The maximum atomic spin moment and density of states near the Fermi level of crystals that contain gallium

What follows is a table of 6 crystals that contain gallium. For each, the maximum atomic spin moment and density of states near the Fermi level come from calculations with PBE, carried out in Quantum ESPRESSO. Before these calculations, each structure was relaxed with another method, PBEsol.

| crystal | structure | max. spin moment of an atom (μB) | DOS within 0.2 eV of the Fermi level (states/eV per atom) |
|---|---|---|---|
| MnGa2GeO6 | P-6m2 | 3.4 | 0.1 |
| MnGa2PbO6 | P-6m2 | 3.1 | 0.1 |
| MnGa2SnO6 | P-6m2 | 3.0 | 0.2 |
| GaCo3N | Pm-3m | 0.8 | 0.6 |
| Mn3GaN | Pm-3m | 0.9 | 0.7 |
| Ti3Ga | Fm-3m | 0.9 | 1.1 |

No crystal here exceeds MnGa2GeO6 in maximum atomic spin moment, which reaches 3.4 μB, and none falls below GaCo3N, at 0.8 μB. On the whole, the maximum atomic spin moment and the density of states near the Fermi level move in opposite directions: where the maximum atomic spin moment is larger, the density of states near the Fermi level is usually lower. Compare Ti3Ga and GaCo3N: the maximum atomic spin moment is larger for Ti3Ga (0.9 μB, against 0.8 μB), while the density of states near the Fermi level is higher (1.1 states/eV per atom, against 0.6 states/eV per atom). In the series MnGa2GeO6 3.4 μB, MnGa2SnO6 3.0 μB, MnGa2PbO6 3.1 μB, only one element changes, moving down a group of the periodic table, but the maximum atomic spin moment does not rise or fall consistently.